### Computed band gap and effective hole mass for crystals that contain copper

Listed here are band gap and effective hole mass for 11 crystals that contain copper. The values were obtained from calculations with PBEsol in VASP.

| crystal | band gap (eV) | hole mass (mₑ) |
|---|---|---|
| TlCuO (P4_322) | 0.34 | 1.7 |
| KCuTe (P4/nmm) | 0.71 | 0.3 |
| Cu3AsS3 (R3c) | 0.89 | 0.6 |
| NaCaYCu2S4 (P-42m) | 1.25 | 1.4 |
| BaLiCuO2 (P-4m2) | 1.99 | 1.5 |
| ScInCu2W4O16 (C2) | 0.82 | 2.0 |
| Cu2Ag2TeO6 (C2/m) | 0.46 | 2.2 |
| Cs2CuBiF6 (Fm-3m) | 1.10 | 1.2 |
| LaY2Cu3O6 (C2/m) | 2.53 | 1.8 |
| Na3LiCu4O4 (Imm2) | 1.37 | 3.0 |
| Sc4Cu3AgO8 (R-3m) | 2.12 | 0.9 |

The effective hole mass is largest for Na3LiCu4O4 and smallest for KCuTe, with values of 3.0 mₑ and 0.3 mₑ respectively. No consistent tendency links the band gap to the effective hole mass among the listed crystals. Some of these crystals exist only on paper, and whether all of them can be made is not shown by calculations of this kind.